The following 12 point defects in crystals that contain indium are listed with their density of states near the Fermi level and distance to the site's neighbours, as calculated with PBEsol in the unnamed program.

```
crystal    crystal structure                      defect  DOS within 0.4 eV of the Fermi level (states/eV per atom)  mean distance to neighbours (Å)
Ca2In8Ag              P4/mmm  Ge-doped, cell of 44 atoms                                                      0.432                           3.2391
La2GaIn               P4/mmm  Zn-doped, cell of 32 atoms                                                      0.732                           3.2268
Ti2In5                P4/mbm                    12.5% Zr                                                      0.658                           3.0285
Ti2InN              P6_3/mmc  Cd-doped, cell of 32 atoms                                                      0.519                           3.0092
InAgSe2                 R-3m                    3.85% Bi                                                      0.331                           2.9516
Sr2InPd2                C2/c                      25% Pb                                                      0.476                           2.8145
Ca3InO                 Pm-3m  Cd-doped, cell of 35 atoms                                                      0.465                           2.8076
InPt7                  Fm-3m  Sn-doped, cell of 32 atoms                                                      1.018                           2.7995
LuInPd                 P-62m                    16.7% Sn                                                      0.513                           2.7506
InRh               CsCl type                    12.5% Ni                                                      0.530                           2.7313
InCu3O2                 R-3m                    8.33% Pb                                                      0.189                           2.4743
In2Ni3Se2               R-3m  Pt-doped, cell of 28 atoms                                                      0.501                           2.4287
```

The highest density of states near the Fermi level in the table belongs to Sn-doped InPt7 (1.018 states/eV per atom), the lowest to InCu3O2 with 8.33% Pb (0.189 states/eV per atom). No consistent pattern links the distance to the site's neighbours to the density of states near the Fermi level in these data.